# Calculated values: maximum atomic spin moment, formation energy and band gap on the k-point mesh of crystals of space group R-3c

In the following table, 10 crystals of space group R-3c are compared by their maximum atomic spin moment, formation energy and band gap on the k-point mesh, as calculated with PBE+U in VASP. Zero stands for any gap under 0.1 eV.

```
crystal	max. spin moment of an atom (μB)	formation energy (eV/atom)	gap on the k-point mesh (eV)
MnCO3	4.65	-2.01	4.0
CaAl2Fe2O7	4.21	-2.48	3.5
Ca3InCoO6	0.00	-2.58	2.6
Sr3MnPtO6	4.58	-2.46	2.3
NaCa3VO6	0.00	-2.89	2.1
Mg3Ni2O6	1.75	-1.94	1.5
Mn2Pb3O6	4.55	-1.60	0.6
Ba3MnGaO6	4.21	-2.59	0.0
EuAl7Au3	6.71	-0.47	0.0
Gd2Zn3Au6	6.95	-0.54	0.0
```

Of the crystals listed, EuAl7Au3 has the highest formation energy, at −0.47 eV/atom, and NaCa3VO6 has the lowest, at −2.89 eV/atom. As a rule, though with some exceptions, the formation energy is higher for crystals whose maximum atomic spin moment is larger. Compared with Mn2Pb3O6, MnCO3 has a larger maximum atomic spin moment (4.65 μB versus 4.55 μB) but a lower formation energy (−2.01 eV/atom versus −1.60 eV/atom), contrary to the general pattern.